For 12 crystals of two elements, the minimum direct gaps were calculated with PBEsol+SOC using Elk, and the results are given below. Before these calculations, the structures had been relaxed with PBE. Unlike the other columns, the mean atomic mass was obtained from the formula alone.

```
crystal	minimum direct gap (eV)	mean atomic mass (u)
Cs2Te (antifluorite)	1.99	131.14
CsCl (CsCl type)	4.75	84.18
SrSe (rock salt)	2.58	83.30
PbF2 (fluorite)	4.32	81.73
K2Te (antifluorite)	1.89	68.60
TiGe (zinc blende)	0.17	60.25
CaSe (rock salt)	2.79	59.52
WO3 (ReO3 type)	1.31	57.96
SiGe (zinc blende)	1.18	50.36
GaN (zinc blende)	1.50	41.87
CaO (rock salt)	3.93	28.04
AlN (zinc blende)	3.92	20.49
```

Comparing mean atomic mass with minimum direct gap for these crystals gave no clear tendency in either direction.